**Calculated electron affinity and ionisation energy of films with (110) faces**

The electron affinity and ionisation energy of 10 films with (110) faces were calculated with GPAW at the LDA level and are collected in the table. Before the calculations, the structures were relaxed using PBE.

\begin{tabular}{lrrrr}
\hline
crystal & crystal structure & film & electron affinity (eV) & ionisation energy (eV) \\
\hline
AlN(110) & zinc blende & 9.3 Å & 3.366 & 5.96 \\
GaCuS2(110) & I-42d & 3.8 Å & 3.781 & 5.86 \\
Al3As2P(110) & – & 12 Å, P at the surface & 4.579 & 5.56 \\
InP(110) & zinc blende & 8.4 Å & 4.195 & 5.37 \\
InAs(110) & zinc blende & 8.8 Å & 4.441 & 5.12 \\
VNiSi(110) & half-Heusler & 7.8 Å & 5.028 & 5.05 \\
Na2Te(110) & antifluorite & 12.9 Å & 3.018 & 4.82 \\
Pb5Se3S2(110) & C2/m & 16.4 Å & 3.916 & 4.78 \\
NbP(110) & I4\_1md & 14.2 Å & 4.186 & 4.20 \\
YScN2(110) & – & 10 Å, Y at the surface & 3.488 & 3.51 \\
\hline
\end{tabular}

Of these crystals, AlN(110) has the highest ionisation energy, at 5.96 eV, whilst YScN2(110) has the lowest ionisation energy, at 3.51 eV. The ionisation energy and the electron affinity do not appear to be related here in any clear way. Na2Te(110) and Pb5Se3S2(110) are close in ionisation energy, 4.82 eV against 4.78 eV, but not in electron affinity, 3.018 eV against 3.916 eV.